# Density of states near the Fermi level, formation energy and band gap across crystals that contain fluorine

For 11 crystals that contain fluorine, density of states near the Fermi level, formation energy and band gap were calculated with PBEsol in the unnamed code and are tabulated below. Unlike the other columns, the mean atomic mass is fixed by the formula alone.

| crystal | structure | DOS within 0.2 eV of the Fermi level (states/eV per atom) | mean atomic mass (u) | formation energy (eV/atom) | band gap (eV) |
|---|---|---|---|---|---|
| Sr2Ti2As2OF2 | I4/mmm | 0.41 | 52.8 | -2.4315 | 0.00 |
| Sr2Ti2Sb2OF2 | I4/mmm | 0.39 | 63.2 | -2.2928 | 0.00 |
| Sr2Ti2Bi2OF2 | I4/mmm | 0.38 | 82.5 | -2.1899 | 0.00 |
| CaNiF3 | cubic perovskite | 0.38 | 31.2 | -2.1211 | 0.00 |
| Ba2Fe2Se2OF2 | I4/mmm | 0.40 | 66.5 | -1.9859 | 0.00 |
| SmCoAsF | P4/nmm | 2.45 | 75.8 | -1.9167 | 0.00 |
| Rb2AgPdF6 | Fm-3m | 0.37 | 49.9 | -1.8847 | 0.00 |
| Na2F | CdI2 type | 0.16 | 21.7 | -1.7054 | 0.00 |
| HfGaAs2F | P-6m2 | 0.13 | 83.4 | -0.8639 | 0.00 |
| Zn2AsF | R3m | 0.04 | 56.2 | -0.6520 | 0.00 |
| MgCuH3F | Amm2 | 0.09 | 18.3 | -0.6269 | 0.00 |

Where the formation energy is higher, the density of states near the Fermi level is usually lower. The trend does not hold for SmCoAsF and Sr2Ti2Sb2OF2: with a higher formation energy (-1.9167 eV/atom against -2.2928 eV/atom), SmCoAsF has a higher density of states near the Fermi level (2.45 states/eV per atom against 0.39 states/eV per atom). Ba2Fe2Se2OF2 and Sr2Ti2Bi2OF2 also deviate, since Ba2Fe2Se2OF2 has the higher formation energy (-1.9859 eV/atom vs. -2.1899 eV/atom) but the higher density of states near the Fermi level (0.40 states/eV per atom vs. 0.38 states/eV per atom). With PBEsol, calculated band gaps usually come out smaller than measured.